**Comparison of crystals that contain germanium by elastic constant C44 and Young's modulus**

We calculated the elastic constant C44 and Young's modulus of 9 crystals that contain germanium with r2SCAN in the unnamed code and list the results below.

```
crystal            C44 (GPa)  Young's modulus (GPa)
ZrHfTiGeO8 (I-4)       42.61                    156
NiGe (CsCl type)        8.95                     32
Ge2SeS (P4/mmm)        35.76                    122
Ge11Sn (P3m1)          40.02                    116
TiMoGe2 (P4mm)         68.80                    224
Ge2SeS3 (R-3m)         30.37                     86
SiGeO4 (I-4)           22.78                     58
FeCo2Ge (Heusler)     136.03                    264
TaNbGe (P3m1)          78.59                    101
```

Ordered by Young's modulus, the crystals fall roughly into the same order of elastic constant C44. ZrHfTiGeO8 is an exception: its Young's modulus is higher than that of TaNbGe (156 GPa against 101 GPa), yet its elastic constant C44 is lower (42.61 GPa against 78.59 GPa).